Using SCAN in VASP, I worked out the mean nearest-neighbour distance, effective hole mass and density for 9 crystals of four elements, and these calculated values make up the table below.

| crystal | structure | mean nearest-neighbour distance (Å) | hole mass (mₑ) | density (g/cm³) |
|---|---|---|---|---|
| Sc2Au2GeSn | P-4m2 | 2.720 | 0.258 | 8.9 |
| Ca2Mg4Se3S3 | P2/m | 2.709 | 0.484 | 3.4 |
| Ca2Mg4Se3S3 | P2/c | 2.665 | 0.516 | 3.4 |
| AlGaInP3 | P3m1 | 2.384 | 0.276 | 3.8 |
| LuScAl2S6 | P2_1/c | 2.354 | 0.671 | 3.9 |
| HfTiPb2O6 | P4mm | 2.036 | 0.538 | 9.2 |
| Y2AlGaN4 | I-4 | 2.010 | 1.220 | 5.3 |
| Al3Ga2In3N8 | Pm | 1.937 | 0.518 | 5.7 |
| NaCNO | R3m | 1.496 | 2.273 | 2.0 |

Looking at the effective hole mass, the two ends of the range are NaCNO at 2.273 mₑ and Sc2Au2GeSn at 0.258 mₑ. Crystals whose mean nearest-neighbour distance is larger mostly turn out to have a smaller effective hole mass. LuScAl2S6 goes against this. Its mean nearest-neighbour distance is larger than that of Al3Ga2In3N8 (2.354 Å against 1.937 Å), yet its effective hole mass is larger (0.671 mₑ against 0.518 mₑ).